Band gap and electron affinity across a set of films that contain arsenic

In CP2K, with PBE+D3(BJ), the band gap and electron affinity were calculated for 11 films that contain arsenic, and the table reports the results. Structures used here come from an earlier relaxation with PBE.

```
crystal	crystal structure	film	band gap (eV)	electron affinity (eV)
Ga2AsN(11-20)	P3m1	5.4 Å	0.5	4.6
BAs(110)	zinc blende	15.3 Å	0.4	4.7
Al3In2Sb4As(11-20)	R3m	4.4 Å	1.4	3.7
GaAlAs2(11-20)	R3m	8.1 Å	1.1	4.0
GaInAsN(11-20)	R3m	7.4 Å	0.2	4.4
Al2AsP(11-20)	R3m	11.9 Å	1.1	4.5
GaInSbAs(11-20)	R3m	4.4 Å	1.3	3.7
GaInAs2(11-20)	P3m1	8.4 Å	1.1	3.9
Ga2SbAs(11-20)	R3m	6.4 Å	0.2	4.6
Al2In3Sb3As2(100)	Imm2	8.9 Å	0.7	4.0
Ga2In3As5(010)	Cm	6.4 Å	0.5	4.3
```

Of the entries, 4 contain aluminium, and their mean band gap is 1.1 eV, compared with 0.6 eV for the remaining crystals. Taken over the whole table, a smaller band gap is mostly found together with a larger electron affinity. With an electron affinity of 4.6 eV, Ga2AsN(11-20) exceeds GaInAsN(11-20) (4.4 eV) in this respect, yet the band gap of Ga2AsN(11-20), 0.5 eV, is larger than that of GaInAsN(11-20), 0.2 eV.